**Calculated band gap and mean nearest-neighbour distance of single layers that contain sulfur**

This table contains 12 single layers that contain sulfur. Their band gap and mean nearest-neighbour distance were computed with PBEsol in GPAW.

```
crystal,band gap (eV),mean nearest-neighbour distance (Å)
Zr3GeSe7S,0.000,2.5546
Ga2FeS4,0.000,2.2914
ReWSeS3,0.000,2.4016
TaSeS,0.000,2.5011
Zr3HfTe2Se4S2,0.000,2.6249
GeSn3Te2Se4S2,0.000,2.6084
Hf2Ta2TeSe3S4,0.000,2.5346
ZrMoS4,0.000,2.4472
VWS4,0.000,2.3539
GeSnTe2S2,0.000,2.6357
HfVS4,0.000,2.4070
Ge4Se3S,0.925,2.4647
```

The largest mean nearest-neighbour distance in the table is found for GeSnTe2S2 (2.6357 Å), the smallest for Ga2FeS4 (2.2914 Å). Within this set, the mean nearest-neighbour distance gives no clear indication of the band gap.